# Comparing crystals of space group P4/mmm by basal-plane product of resistivity and mean free path and Drude plasma energy

For 6 crystals of space group P4/mmm, the table gives the basal-plane product of resistivity and mean free path and Drude plasma energy as calculated with LDA. The calculations were run in FLEUR MaX-R8.1. Before these calculations, the structures had been relaxed with a different method, PBE. The mean atomic mass is taken from the formula of each crystal and does not come from the calculations.

```
crystal  basal-plane product of resistivity and mean free path (×10⁻¹⁶ Ω m²)  Drude plasma energy (eV)  mean atomic mass (u)
RhIr                                                                    3.64                      9.61                   148
NiCu                                                                    6.05                      5.63                    61
InSn                                                                    7.27                      9.67                   117
AlAg                                                                    7.89                      8.56                    67
SnPb                                                                    8.03                      8.85                   163
AgPd                                                                    8.70                      6.54                   107
```

The Drude plasma energy ranges from 5.63 eV for NiCu to 9.67 eV for InSn. In this table, a higher Drude plasma energy mostly goes along with a higher mean atomic mass. This does not hold for InSn and SnPb. Although InSn has the higher Drude plasma energy of the two (9.67 eV against 8.85 eV), its mean atomic mass is lower, at 117 u against 163 u.